The following table gathers calculated work function, surface energy and density of states near the Fermi level for 9 films with (110) faces. The calculations were performed in GPAW 26.7.0 at the PBEsol level.

| crystal | crystal structure | film | work function (eV) | surface energy (J/m²) | DOS within 0.2 eV of the Fermi level (states/eV per atom) |
|---|---|---|---|---|---|
| Al(110) | fcc | 7.1 Å | 4.0 | 1.12 | 0.4 |
| ScVGe4(110) | F222 | 4.3 Å | 4.2 | 1.14 | 0.6 |
| SnSb(110) | rock salt | 17.2 Å | 4.4 | 0.50 | 0.5 |
| Si3C(110) | Imm2 | 6.5 Å | 4.7 | 1.60 | 0.2 |
| NiCu(110) | P4/mmm | 14.0 Å | 5.0 | 2.27 | 1.6 |
| Co2Pd(110) | I4/mmm | 3.7 Å | 4.9 | 2.35 | 1.3 |
| MnFe2Co(110) | P4mm | 3.9 Å | 4.7 | 2.95 | 1.2 |
| NbInNi2(110) | P4/mmm | 6.6 Å | 4.4 | 1.50 | 0.5 |
| Nb(110) | bcc | 9.2 Å | 4.6 | 2.31 | 1.3 |

The surface energy is highest for MnFe2Co(110), with 2.95 J/m², and lowest for SnSb(110), with 0.50 J/m². The surface energy and the work function broadly rise together: where the one is higher, the other is usually larger as well. Compare MnFe2Co(110) with NiCu(110): the surface energy is higher for MnFe2Co(110) (2.95 J/m², against 2.27 J/m²), whereas the work function is smaller (4.7 eV, against 5.0 eV).